Status of the longitudinal speed of sound and shear modulus calculations for crystals that contain selenium

So far I have finished 9 crystals that contain selenium. The table shows their longitudinal speed of sound and shear modulus, all calculated with Stillinger-Weber in LAMMPS. Whether all of these crystals can actually be made is not shown by calculations like these, and some of them exist only on paper.

| crystal | structure | longitudinal speed of sound (km/s) | shear modulus (GPa) |
|---|---|---|---|
| CdHg3Te3Se | Pmm2 | 2.98 | 17.0 |
| Hg3SeS2 | Imm2 | 3.41 | 22.2 |
| Cd5Te4Se | R3m | 3.54 | 21.5 |
| Cd2Hg2TeSeS2 | Amm2 | 3.61 | 24.7 |
| Cd4HgSe5 | P6_3mc | 3.82 | 28.4 |
| Cd8Te4SeS3 | P3m1 | 3.85 | 25.7 |
| Zn2Hg2SeS3 | Pmm2 | 3.98 | 22.9 |
| Zn2Cd3Te2Se2S | Cm | 4.09 | 26.7 |
| Cd3SeS2 | P3m1 | 4.59 | 37.7 |

Cd3SeS2 comes out with the highest longitudinal speed of sound in the table, 4.59 km/s, while the lowest longitudinal speed of sound, 2.98 km/s, belongs to CdHg3Te3Se. Broadly, a crystal with a higher shear modulus also has a higher longitudinal speed of sound in these results.

I note an exception in Cd4HgSe5 compared with Zn2Hg2SeS3: its shear modulus is higher (28.4 GPa versus 22.9 GPa), while its longitudinal speed of sound is lower (3.82 km/s versus 3.98 km/s). I split the table: the mean longitudinal speed of sound is 3.92 km/s for the 6 crystals that contain sulfur and 3.45 km/s for the remaining ones.